Calculated gap between filled and empty levels, change in volume per atom, distance to the site's neighbours and maximum atomic spin moment for point defects in crystals that contain indium

Here are 9 point defects in crystals that contain indium. The columns show gap between filled and empty levels, change in volume per atom, distance to the site's neighbours and maximum atomic spin moment. These are calculated values. The method is HSE06, and the program is the unnamed code.

```
crystal    crystal structure                      defect  gap between filled and empty levels (eV)  change in volume (%)  mean distance to neighbours (Å)  max. spin moment of an atom (μB)
AgInTe2                I-42d  Sb-doped, cell of 32 atoms                                     0.341                -0.045                           2.8125                             0.328
InAs             zinc blende                    12.5% Nb                                     0.200                -1.165                           2.5876                             1.369
In2O3                   R-3c                      25% Au                                     1.522                 0.757                           2.2090                             0.944
InGaZnO4                 R3m  Au-doped, cell of 28 atoms                                     1.533                 2.342                           2.2064                             0.532
InBiO3                   R3c  Ti-doped, cell of 40 atoms                                     2.507                -3.796                           2.1400                             0.803
Na3InP2O8               C2/m  Sn-doped, cell of 56 atoms                                     2.346                 3.193                           1.9267                             0.796
In2Si2O7                C2/m  Fe-doped, cell of 44 atoms                                     2.351                 1.101                           1.7932                             3.169
InAgSe2O8               C2/m   N-doped, cell of 48 atoms                                     1.869                 0.543                           1.7006                             0.490
CrIn2TeO8               Cmmm   N-doped, cell of 24 atoms                                     2.228                 0.808                           1.6509                             1.865
```

The distance to the site's neighbours and the gap between filled and empty levels tend to move in opposite directions. A larger distance to the site's neighbours usually comes with a smaller gap between filled and empty levels. Not every pair fits. Ti-doped InBiO3 has the larger distance to the site's neighbours, 2.1400 Å compared with 1.7006 Å for N-doped InAgSe2O8. Its gap between filled and empty levels, 2.507 eV, is larger than the 1.869 eV of N-doped InAgSe2O8. Among these crystals, Ti-doped InBiO3 has the largest gap between filled and empty levels. InAs with 12.5% Nb has the smallest one.